The following table holds calculated distance to the site's neighbours and maximum atomic spin moment for 8 point defects in crystals that contain oxygen. The calculations used PBEsol and were run in Quantum ESPRESSO.

<table>
<tr><th>crystal</th><th>crystal structure</th><th>defect</th><th>mean distance to neighbours (Å)</th><th>max. spin moment of an atom (μB)</th></tr>
<tr><td>YCuO2</td><td>R-3m</td><td>Mg-doped, cell of 28 atoms</td><td>1.921</td><td>0.04</td></tr>
<tr><td>Sc3PO7</td><td>R3m</td><td>7.14% F</td><td>1.713</td><td>0.13</td></tr>
<tr><td>ZnO</td><td>zinc blende</td><td>3.7% N</td><td>1.923</td><td>0.27</td></tr>
<tr><td>NaO</td><td>P-62m</td><td>N-doped, cell of 36 atoms</td><td>1.411</td><td>0.33</td></tr>
<tr><td>WO3</td><td>ReO3 type</td><td>N-doped, cell of 32 atoms</td><td>1.920</td><td>0.46</td></tr>
<tr><td>Al3InO6</td><td>R3</td><td>8.33% N</td><td>2.014</td><td>0.54</td></tr>
<tr><td>ZrO2</td><td>P2_1/c</td><td>N-doped, cell of 24 atoms</td><td>2.133</td><td>0.57</td></tr>
<tr><td>Ba2NbFeO6</td><td>P4/mmm</td><td>25% La</td><td>2.828</td><td>3.23</td></tr>
</table>

Of the crystals in the table, Ba2NbFeO6 with 25% La has the largest distance to the site's neighbours, 2.828 Å, and N-doped NaO the smallest distance to the site's neighbours, 1.411 Å. A larger maximum atomic spin moment is, for the most part, accompanied by a larger distance to the site's neighbours. N-doped NaO and Mg-doped YCuO2 depart from this pattern. The maximum atomic spin moment is larger for N-doped NaO (0.33 μB) than for Mg-doped YCuO2 (0.04 μB), yet the distance to the site's neighbours of N-doped NaO, at 1.411 Å, is smaller than the 1.921 Å found for Mg-doped YCuO2. The tendency also fails for N-doped WO3 and ZnO with 3.7% N. Of the two, N-doped WO3 has the larger maximum atomic spin moment, at 0.46 μB against 0.27 μB, while its distance to the site's neighbours (1.920 Å) is smaller than that of ZnO with 3.7% N (1.923 Å).